## Density and mean nearest-neighbour distance of crystals of space group Amm2

This table contains 20 crystals of space group Amm2. Their density and mean nearest-neighbour distance were computed with r2SCAN+D3(BJ)-ATM in the unnamed code.

```
crystal	density (g/cm³)	mean nearest-neighbour distance (Å)
ZrTi3N4O2	3.595	1.8965
Zr3TiN4O2	4.056	1.9626
Ga3InAsN3	6.194	2.0252
Ba2TiSnO6	6.600	2.1232
Ba2HfTiO6	7.180	2.1251
NaLaZr2O6	5.235	2.1328
Ba3ZrTi2O9	6.149	2.1437
K2TaBiO6	6.917	2.1487
Ga3InAsP3	4.649	2.3836
Ga4SbAs2P	5.174	2.4256
Al4SbAs2P	3.615	2.4377
GaAl3As4	4.135	2.4475
AlGa2InAs4	5.046	2.4680
KNaY4Cu2S8	3.805	2.5596
GaIn3SbAs3	5.569	2.6019
GaIn3BiAs3	6.062	2.6228
AlGa2InSb4	5.288	2.6712
AlCuTe2	5.697	2.6950
LiAlTe2	4.510	2.7035
AlAgTe2	5.913	2.7575
```

No clear relation between the density and the mean nearest-neighbour distance is apparent in this table.